This table lists maximum shift of a host atom and defect formation energy for 10 point defects in crystals that contain lithium. All values were calculated with PBEsol in GPAW.

```
crystal     crystal structure                                             defect  max. shift of a host atom (Å)  defect formation energy (eV)
LiSrH3       cubic perovskite                        H vacancy, cell of 39 atoms                          0.036                         1.336
LiCu3                  I4/mmm  Li-on-Cu antisite (site 1 of 2), cell of 32 atoms                          0.041                         0.041
Rb2Li2SeS              P2_1/m                       Se vacancy, cell of 23 atoms                          0.061                         4.420
LiBr                 wurtzite                       Li vacancy, cell of 35 atoms                          0.063                         4.463
Li                       R-3m         Li vacancy (site 1 of 2), cell of 47 atoms                          0.069                         0.656
BaLiH3       cubic perovskite                       Li vacancy, cell of 39 atoms                          0.114                         3.194
Li2GaRh                 F-43m                       Rh vacancy, cell of 31 atoms                          0.211                         1.177
Li6SbAs                  R-3m                       Sb vacancy, cell of 31 atoms                          0.227                         3.546
LiGaTe2                 P-4m2                       Ga vacancy, cell of 31 atoms                          0.416                         3.210
SrLi4Se2I2             P4/mmm                       Li vacancy, cell of 35 atoms                          0.904                         2.833
```

The defect formation energies and the maximum shifts of a host atom in this table are not clearly related. The defect formation energy ranges from 0.041 eV for the Li-on-Cu antisite in LiCu3 to 4.463 eV for the Li vacancy in LiBr.

Defect energies use the pure elements as the reference for exchanged atoms. Every defect is neutral.